Films with (010) faces compared by ionisation energy, electron affinity and band gap

Each row is one of 14 films with (010) faces, with its calculated ionisation energy, electron affinity and band gap. The method was HSE06, and the program was VASP. PBEsol was used for the relaxation that preceded these calculations.

| crystal | crystal structure | film | ionisation energy (eV) | electron affinity (eV) | band gap (eV) |
|---|---|---|---|---|---|
| TiO2(010) | Pbca | 4.6 Å | 9.2 | 4.12 | 5.070 |
| YNbO4(010) | P2/c | 10.8 Å | 8.1 | 3.36 | 4.736 |
| Li2AgCl3(010) | Immm | 5.2 Å | 7.0 | 2.28 | 4.729 |
| AlBN2(010) | Pmc2_1 | 5.0 Å | 5.9 | 2.91 | 2.978 |
| GaCuSeS(010) | Cc | 11.5 Å | 6.0 | 3.67 | 2.288 |
| YScIn2N4(010) | – | 9 Å, Y at the surface | 4.0 | 1.73 | 2.286 |
| SiSnSeO3(010) | – | 9 Å, Se at the surface | 6.0 | 4.38 | 1.584 |
| Al3GaSb3P(010) | Cm | 8.5 Å | 5.4 | 3.98 | 1.382 |
| ScAlN2(010) | C2/m | 4.5 Å | 4.2 | 2.97 | 1.261 |
| Ge3Te2S(010) | Cm | 4.0 Å | 5.0 | 3.79 | 1.193 |
| AlIn2Sb2P(010) | Imm2 | 8.8 Å | 4.9 | 3.85 | 1.070 |
| Ge3SnTe4(010) | Cm | 4.2 Å | 4.7 | 3.86 | 0.800 |
| PdSeS(010) | P2_1/c | 11.5 Å | 5.1 | 4.73 | 0.346 |
| Si3GeC2(010) | Cc | 15.2 Å | 5.2 | 4.86 | 0.344 |

TiO2(010) has the largest band gap in the table, 5.070 eV. Si3GeC2(010) has the smallest band gap, 0.344 eV. Crystals with a larger band gap tend to have a higher ionisation energy. YScIn2N4(010) breaks the tendency. With 2.286 eV, its band gap is larger than the 0.344 eV of Si3GeC2(010). Its ionisation energy of 4.0 eV is lower than the 5.2 eV of Si3GeC2(010). A further exception: ScAlN2(010) has a larger band gap than PdSeS(010) (1.261 eV vs. 0.346 eV), but its ionisation energy is lower (4.2 eV vs. 5.1 eV). The crystals that contain oxygen, 3 of them, have a mean band gap of 3.797 eV. For those that do not, it is 1.698 eV.